## Crystals of space group Cm that contain nitrogen: formation energies

Listed here are formation energies for 7 crystals of space group Cm that contain nitrogen. They were obtained from calculations with VASP 6.6.1 at the PBEsol level. Mean atomic masses in the table are derived from the formulae, not from the calculations.

| crystal | formation energy (eV/atom) | mean atomic mass (u) |
|---|---|---|
| AlB5As3N3 | -0.1757 | 29.0 |
| B8P3N5 | -0.5425 | 15.6 |
| Al6As2PN3 | -0.7153 | 32.1 |
| TaNb5C3N3 | -0.9431 | 60.3 |
| Ta5VN6 | -1.3166 | 86.6 |
| Ta5NbN6 | -1.3662 | 90.1 |
| Hf2Ti3NbN6 | -1.8336 | 56.5 |

In this table the formation energy is highest for AlB5As3N3 and lowest for Hf2Ti3NbN6, with values of -0.1757 eV/atom and -1.8336 eV/atom. In general, the formation energy is lower where the mean atomic mass is higher. The relation is a tendency, not a rule. The tendency does not hold for Ta5VN6 compared with Hf2Ti3NbN6. With a higher mean atomic mass (86.6 u, against 56.5 u for Hf2Ti3NbN6), Ta5VN6 has a higher formation energy, -1.3166 eV/atom against -1.8336 eV/atom.